For 7 crystals that contain silver, the Fermi velocity and density of states near the Fermi level given here were obtained from PBE+D4 calculations carried out with VASP. The geometries were taken from an earlier relaxation with PBEsol. The mean atomic mass listed in the table is not a result of the calculations but follows directly from the chemical formula.

```
crystal     structure  mean Fermi velocity (×10⁵ m/s)  DOS within 0.2 eV of the Fermi level (states/eV per atom)  mean atomic mass (u)
Mg2CdAg       Heusler                          12.635                                                       0.27                 67.22
InAgAu   half-Heusler                          11.461                                                       0.38                139.89
Li2AlAg         F-43m                           9.978                                                       0.32                 37.18
Li3Ag           Fm-3m                           7.529                                                       0.38                 32.17
SrIn2Ag        P4/mmm                           6.922                                                       0.36                106.28
BaGaAg2          R-3m                           5.580                                                       0.56                105.70
SrZn2Ag        P4/mmm                           5.156                                                       0.53                 81.56
```

Of all the crystals in the table, BaGaAg2 shows the highest density of states near the Fermi level (0.56 states/eV per atom) and Mg2CdAg the lowest (0.27 states/eV per atom). There is a general tendency for the density of states near the Fermi level to be lower in crystals whose Fermi velocity is higher. InAgAu and SrIn2Ag go against this: InAgAu has the higher Fermi velocity of the two (11.461 ×10⁵ m/s against 6.922 ×10⁵ m/s), yet its density of states near the Fermi level is higher (0.38 states/eV per atom against 0.36 states/eV per atom).